**Volume per atom and minimum optical phonon frequency, computed for crystals of space group Amm2**

Values of volume per atom and minimum optical phonon frequency for 9 crystals of space group Amm2 are given below. They were computed with the unnamed code using PBEsol. The column for mean atomic mass is computed from the formula alone.

| crystal | volume per atom (Å³) | mean atomic mass (u) | min. optical phonon at Γ (cm⁻¹) |
|---|---|---|---|
| TaWMoP3 | 14.61 | 92 | 86.55 |
| BaCaHf2O6 | 14.04 | 63 | -90.43 |
| GaIn3BiAs3 | 29.07 | 106 | 19.13 |
| NbInPb2O6 | 14.35 | 72 | 46.72 |
| SrZrSi2 | 21.89 | 59 | 132.63 |
| In4SiSnO10 | 13.21 | 48 | -263.86 |
| BaCaZr2O6 | 14.30 | 46 | -96.01 |
| ScZrGa2Ge2 | 17.42 | 70 | 106.68 |
| BaCaTi2O6 | 12.06 | 37 | -36.79 |

A higher minimum optical phonon frequency mostly goes with a larger volume per atom. TaWMoP3 and GaIn3BiAs3 do not follow this tendency. The minimum optical phonon frequency of TaWMoP3 is higher (86.55 cm⁻¹ vs. 19.13 cm⁻¹), yet its volume per atom is smaller than that of GaIn3BiAs3 (14.61 Å³ vs. 29.07 Å³). Imaginary phonon frequencies are stored as negative values. If a structure has at least one, it is not stable in the form listed.